Calculated electron affinity and band gap for films that contain magnesium

This table records the calculated electron affinity and band gap for 10 films that contain magnesium. All calculations were done with PBEsol in VASP.

```
crystal	crystal structure	film	electron affinity (eV)	band gap (eV)
MgSnAs2(110)	I-42d	6.5 Å	4.7	0.4
MgZn2Hg2Te5(100)	I-4m2	6.7 Å	4.0	0.9
MgCd2Te3(010)	Imm2	13.7 Å	4.0	1.6
MgTe(10-10)	P6_3mc	11.8 Å	3.8	1.9
MgZnO2(11-20)	R3m	4.8 Å	3.5	2.0
CaMgS2(11-20)	R-3m	7.7 Å	2.5	2.3
MgZnTe2(11-20)	R3m	4.4 Å	3.1	2.6
Mg2Zn3S5(11-20)	R3m	5.8 Å	3.3	2.8
MgS(10-10)	wurtzite	10.5 Å	3.2	3.2
MgO(001)	rock salt	8.4 Å	1.6	3.6
```

Crystals with a larger band gap mostly had a smaller electron affinity. Comparing Mg2Zn3S5(11-20) with CaMgS2(11-20) went against the tendency: the band gap of Mg2Zn3S5(11-20) was larger (2.8 eV against 2.3 eV), yet its electron affinity was larger (3.3 eV against 2.5 eV). Of the crystals in the table, MgSnAs2(110) had the largest electron affinity, at 4.7 eV, and MgO(001) the smallest electron affinity, at 1.6 eV.